The values in this table are calculated density of states near the Fermi level and mean nearest-neighbour distance for 8 crystals that contain copper, obtained with PW91 as implemented in Quantum ESPRESSO 7.5. The column of mean atomic mass is derived from the formula alone and involves no calculation.

| crystal | structure | DOS within 0.2 eV of the Fermi level (states/eV per atom) | mean nearest-neighbour distance (Å) | mean atomic mass (u) |
|---|---|---|---|---|
| CuBi | NiAs type | 0.41 | 2.73 | 136.26 |
| InCu | CsCl type | 0.41 | 2.85 | 89.18 |
| AlCu | NiAs type | 0.43 | 2.48 | 45.26 |
| CaCu5 | P6/mmm | 0.43 | 2.58 | 59.63 |
| CuPt3 | Pmmm | 1.39 | 2.71 | 162.20 |
| MgCuSn | half-Heusler | 0.35 | 2.70 | 68.85 |
| LaCu2 | P6/mmm | 0.62 | 2.72 | 88.67 |
| CuSn | NiAs type | 0.33 | 2.63 | 91.13 |

The mean atomic mass and the density of states near the Fermi level show no clear relation in this table.